## Calculated formation energy and mean nearest-neighbour distance of crystals that contain indium

The following table collects formation energy and mean nearest-neighbour distance for 20 crystals that contain indium. These are calculated values, obtained with PBE using VASP. We should keep in mind that the mean atomic mass is taken from the formula. It is not a calculated result.

```json
[
  {"crystal": "Al3InBP5", "structure": "Cm", "formation energy (eV/atom)": -0.3681, "mean nearest-neighbour distance (Å)": 2.25, "mean atomic mass (u)": 36},
  {"crystal": "Sc2AlGaIn2N6", "structure": "Pmm2", "formation energy (eV/atom)": -0.6288, "mean nearest-neighbour distance (Å)": 2.16, "mean atomic mass (u)": 42},
  {"crystal": "TiInN2", "structure": "C2/m", "formation energy (eV/atom)": -0.4527, "mean nearest-neighbour distance (Å)": 2.15, "mean atomic mass (u)": 48},
  {"crystal": "Y3InN4", "structure": "C2/c", "formation energy (eV/atom)": -1.2172, "mean nearest-neighbour distance (Å)": 2.40, "mean atomic mass (u)": 55},
  {"crystal": "Ga3In3As2N4", "structure": "P3m1", "formation energy (eV/atom)": 0.0144, "mean nearest-neighbour distance (Å)": 2.20, "mean atomic mass (u)": 63},
  {"crystal": "AlInNiCu", "structure": "I4/mmm", "formation energy (eV/atom)": -0.1438, "mean nearest-neighbour distance (Å)": 2.65, "mean atomic mass (u)": 66},
  {"crystal": "In2Ni3Cu3", "structure": "R-3m", "formation energy (eV/atom)": -0.0051, "mean nearest-neighbour distance (Å)": 2.60, "mean atomic mass (u)": 75},
  {"crystal": "Al2Ga5In3As10", "structure": "Pm", "formation energy (eV/atom)": -0.3184, "mean nearest-neighbour distance (Å)": 2.51, "mean atomic mass (u)": 75},
  {"crystal": "Ga2InAs3", "structure": "P3m1", "formation energy (eV/atom)": -0.2861, "mean nearest-neighbour distance (Å)": 2.52, "mean atomic mass (u)": 80},
  {"crystal": "InSbAsN", "structure": "P3m1", "formation energy (eV/atom)": 0.3385, "mean nearest-neighbour distance (Å)": 2.37, "mean atomic mass (u)": 81},
  {"crystal": "GaIn5As6", "structure": "P3m1", "formation energy (eV/atom)": -0.2351, "mean nearest-neighbour distance (Å)": 2.63, "mean atomic mass (u)": 91},
  {"crystal": "In2TeN", "structure": "R-3m", "formation energy (eV/atom)": 0.3071, "mean nearest-neighbour distance (Å)": 2.65, "mean atomic mass (u)": 93},
  {"crystal": "RbInSe", "structure": "Cmcm", "formation energy (eV/atom)": -0.4944, "mean nearest-neighbour distance (Å)": 3.34, "mean atomic mass (u)": 93},
  {"crystal": "In2BSb2As", "structure": "Pm", "formation energy (eV/atom)": 0.1951, "mean nearest-neighbour distance (Å)": 2.46, "mean atomic mass (u)": 93},
  {"crystal": "InAg2AuO2", "structure": "P2_1/m", "formation energy (eV/atom)": -0.2018, "mean nearest-neighbour distance (Å)": 2.12, "mean atomic mass (u)": 93},
  {"crystal": "MnIn4Ni8Re3", "structure": "Pm-3m", "formation energy (eV/atom)": 0.1820, "mean nearest-neighbour distance (Å)": 2.60, "mean atomic mass (u)": 96},
  {"crystal": "Ga3InTe4", "structure": "I-42m", "formation energy (eV/atom)": -0.2210, "mean nearest-neighbour distance (Å)": 2.90, "mean atomic mass (u)": 104},
  {"crystal": "GaInSb2", "structure": "C2/m", "formation energy (eV/atom)": 0.0219, "mean nearest-neighbour distance (Å)": 2.95, "mean atomic mass (u)": 107},
  {"crystal": "SrZrIn3Sn3", "structure": "P4mm", "formation energy (eV/atom)": -0.2501, "mean nearest-neighbour distance (Å)": 3.23, "mean atomic mass (u)": 110},
  {"crystal": "In3Pt2Sn", "structure": "R3m", "formation energy (eV/atom)": -0.4786, "mean nearest-neighbour distance (Å)": 2.80, "mean atomic mass (u)": 142}
]
```

If we compare the mean nearest-neighbour distance with the mean atomic mass, we see a general tendency for a larger mean nearest-neighbour distance to come with a higher mean atomic mass. AlInNiCu and InAg2AuO2 are one example that goes against this tendency. AlInNiCu has the larger mean nearest-neighbour distance (2.65 Å against 2.12 Å), but its mean atomic mass is lower: 66 u against 93 u.